We calculated the lattice parameter c and volume per atom of 9 crystals of space group R3c that contain oxygen. The method was MACE-MPA-0, and the program was MACE. The results fill the table below. The mean atomic mass is simply worked out from the chemical formula, not from the calculations.

```
crystal   c (Å)  mean atomic mass (u)  volume per atom (Å³)
Ag3AsO3  10.435                 63.79                14.697
MgPbO3   14.542                 55.90                12.501
GdGaO3   13.361                 54.99                11.655
MgHfO3   14.316                 50.16                11.652
AgNbO3   14.223                 49.75                12.860
NiSbO3   14.485                 45.69                12.122
MgSnO3   14.204                 38.20                11.537
ZnGeO3   13.280                 37.20                 9.942
CuSiO3   12.607                 27.93                 8.774
```

Crystals with a larger volume per atom mostly have a higher mean atomic mass as well. The rule is not strict, though. Not every crystal fits. AgNbO3 has a larger volume per atom than GdGaO3, 12.860 Å³ against 11.655 Å³. Yet its mean atomic mass is lower, 49.75 u against 54.99 u. The volume per atom ranges from 8.774 Å³ for CuSiO3 up to 14.697 Å³ for Ag3AsO3.